## Calculated minimum direct gap, electron affinity and mean nearest-neighbour distance of films that contain rubidium

This table gives calculated values of the minimum direct gap, electron affinity and mean nearest-neighbour distance for 6 films that contain rubidium, with every calculation done in GPAW 26.7.0 at the PBE level.

```
crystal           crystal structure                     film  minimum direct gap (eV)  electron affinity (eV)  mean nearest-neighbour distance (Å)
RbAuBr3(010)                   C2/m                   11.2 Å                    0.984                     5.4                                 2.68
Cs2Rb2Se3S3(010)                 Cm                   15.9 Å                    1.040                     3.4                                 2.72
Rb2PtC2(11-20)                P-3m1                    5.5 Å                    1.105                     0.7                                 2.09
RbKAu2(110)                 Heusler                    5.8 Å                    1.118                     2.4                                 3.37
Cs2RbTlI4(11-20)                  –  11 Å, Tl at the surface                    3.482                     1.9                                 3.57
RbKCl2(110)                       –   9 Å, Rb at the surface                    4.277                     1.3                                 3.15
```

Of all the crystals in the table, RbAuBr3(010) has the largest electron affinity at 5.4 eV, while Rb2PtC2(11-20) has the smallest electron affinity at 0.7 eV. In most cases, the crystals with a larger electron affinity are the ones whose minimum direct gap is smaller, so the two properties tend to change in opposite directions. When Cs2RbTlI4(11-20) and Rb2PtC2(11-20) are compared, the tendency is reversed: Cs2RbTlI4(11-20) has the larger electron affinity, 1.9 eV against 0.7 eV, yet its minimum direct gap is larger, 3.482 eV against 1.105 eV.